For 8 crystals of space group P6_3/mmc, the density and volume per atom were calculated in VASP 6.6.1 with PBEsol. The results are tabulated here. The column of mean atomic mass comes from the chemical formula alone.

| crystal | density (g/cm³) | volume per atom (Å³) | mean atomic mass (u) |
|---|---|---|---|
| Pt2B | 17.7 | 12.6 | 133.66 |
| Hg | 14.0 | 23.7 | 200.59 |
| Tl | 12.0 | 28.4 | 204.38 |
| La | 6.8 | 34.0 | 138.91 |
| CdS | 5.1 | 23.6 | 72.23 |
| AgCl | 5.0 | 24.0 | 71.66 |
| Rb | 1.6 | 90.3 | 85.47 |
| Na | 1.1 | 36.2 | 22.99 |

The largest volume per atom belongs to Rb, at 90.3 Å³. The smallest volume per atom belongs to Pt2B, at 12.6 Å³. A higher density mostly goes with a smaller volume per atom in this table. Compare Tl and CdS: density 12.0 g/cm³ against 5.1 g/cm³, volume per atom 28.4 Å³ against 23.6 Å³. Despite the higher density, Tl has the larger volume per atom. Why Tl is denser than CdS despite more volume per atom: its atoms are heavier on average (204.38 u against 72.23 u).